### Crystals of four elements: minimum direct gaps

For 11 crystals of four elements, we calculated the minimum direct gaps. The calculations used PBE and were carried out in CP2K. Before these calculations, the structures had already been relaxed with PBEsol. The calculations did not produce the mean atomic mass. It follows from the formula of each crystal.

```
crystal      structure  minimum direct gap (eV)  mean atomic mass (u)
Sc4AlInN6         C2/m                     1.67                    34
Zr2SnPb3O9        P4mm                     2.55                    71
Hf2CoCuGe2         R3m                     0.97                   104
Sc3AlBN5            Cm                     1.19                    24
YScGaN3           I4mm                     0.69                    41
AlGa4In2As7       Imm2                     0.25                    76
SrTi2SnO6       P4/mmm                     1.65                    40
YSc3InN5          Imm2                     0.83                    41
SrTaNO2         I4/mcm                     0.99                    63
Na2WSnO6           R-3                     3.00                    44
ScGaInN3          P3m1                     1.80                    45
```

For this set of crystals, the minimum direct gap does not track the mean atomic mass.